**Oxygen-doped crystals compared by maximum gap near the Fermi level and substitution energy**

Using VASP 6.6.1 with r2SCAN, we computed the maximum gap near the Fermi level and substitution energy of 11 oxygen-doped crystals. The table summarizes the results.

| crystal | crystal structure | defect | max. gap near the Fermi level (eV) | substitution energy (eV) |
|---|---|---|---|---|
| LiF | rock salt | O-doped, cell of 54 atoms | 8.6 | 4.96 |
| Al4GaInN6 | Cm | O-doped, cell of 48 atoms | 2.6 | −0.45 |
| SiC | R3m | O-doped, cell of 70 atoms | 2.2 | 0.63 |
| CuBS2 | I-42d | O-doped, cell of 32 atoms | 2.0 | −1.68 |
| Sc2GaIn2N5 | Cm | O-doped, cell of 30 atoms | 2.0 | −1.68 |
| Sc3In2N5 | C2/m | O-doped, cell of 30 atoms | 1.9 | −2.06 |
| MnCN2 | R-3m | O-doped, cell of 32 atoms | 1.8 | 0.28 |
| YSc2In2N5 | Imm2 | O-doped, cell of 30 atoms | 1.5 | −2.30 |
| Sc3Ga2InN6 | P3m1 | O-doped, cell of 48 atoms | 1.5 | −2.49 |
| Sc3InN4 | P4/mmm | O-doped, cell of 32 atoms | 0.8 | −2.68 |
| YSc2N3 | P2/m | O-doped, cell of 24 atoms | 0.5 | −3.01 |

In this set, the maximum gap near the Fermi level is largest for O-doped LiF (8.6 eV) and smallest for O-doped YSc2N3 (0.5 eV). Crystals with a higher substitution energy tend to have a larger maximum gap near the Fermi level as well. Despite a substitution energy of 0.28 eV, higher than the −1.68 eV of O-doped CuBS2, O-doped MnCN2 has a maximum gap near the Fermi level of 1.8 eV, which is smaller than the 2.0 eV of O-doped CuBS2. For the 8 crystals that contain nitrogen, the mean maximum gap near the Fermi level is 1.6 eV, compared with 4.3 eV for all other entries. Energies of the defects, all neutral, refer to exchange of atoms with the pure elements.